Crystals of space group Pmn2_1: volume per atom and lattice parameter c

For 10 crystals of space group Pmn2_1, I calculated the volume per atom and lattice parameter c with revPBE, using SIESTA. The values are collected below.

| crystal | volume per atom (Å³) | c (Å) |
|---|---|---|
| PdPtSi2 | 15.47 | 6.138 |
| NiPdSiGe | 14.79 | 6.084 |
| NiPtSiGe | 14.95 | 5.986 |
| Mg2SeS | 26.19 | 5.926 |
| CoNiSiGe | 12.92 | 5.909 |
| Zn2SeS | 23.12 | 5.681 |
| Li2AlAuN2 | 12.37 | 5.158 |
| TiNiSiGe | 14.27 | 5.130 |
| Li2AlAgN2 | 11.20 | 4.940 |
| Li2AlCuN2 | 9.94 | 4.839 |

On the whole, the lattice parameter c follows the volume per atom: where the volume per atom is larger, the lattice parameter c is usually larger too. This does not hold for Zn2SeS and NiPdSiGe. Although the volume per atom of Zn2SeS is larger (23.12 Å³ compared with 14.79 Å³), its lattice parameter c is smaller (5.681 Å compared with 6.084 Å). At the upper end of the lattice parameter c values is PdPtSi2 with 6.138 Å. At the lower end is Li2AlCuN2 with 4.839 Å.

With revPBE, the calculated volumes are usually a little too large, which makes the densities a little too low.